## Crystals that contain tellurium: band gaps

Using PBE+D3 in CP2K, I worked out the band gaps for 8 crystals that contain tellurium, and these calculated values make up the table below. Prior to the calculations reported here, each structure was relaxed with PBE. It should be said that the mean atomic mass is taken from the formula and is not an output of the calculations.

```
crystal             band gap (eV)  mean atomic mass (u)
TeO2 (P2_12_12_1)           2.852                 53.20
MgTe (zinc blende)          1.873                 75.95
Al2CdTe4 (I-4)              1.810                 96.68
Ca2SnTeO6 (C2/m)            1.363                 42.25
ZnCdTe2 (P-4m2)             0.707                108.25
ZnCdTeSe (Pmm2)             0.445                 96.09
ZnHgSnTe3 (P3m1)            0.406                127.91
CuBiTeSe (Pmc2_1)           0.000                119.77
```

The band gap is largest for TeO2, at 2.852 eV, and smallest for CuBiTeSe, at 0.000 eV. There is a general tendency for the mean atomic mass to be lower where the band gap is larger. MgTe goes against this. Its band gap is larger than that of Ca2SnTeO6 (1.873 eV against 1.363 eV), yet its mean atomic mass is higher (75.95 u against 42.25 u). The 3 crystals that contain zinc have a mean band gap of 0.519 eV, whereas the others have a mean of 1.580 eV.

It is worth bearing in mind that PBE+D3 usually gives band gaps smaller than those measured. The calculations say nothing about whether all these crystals can be made, and a number of them exist only on paper.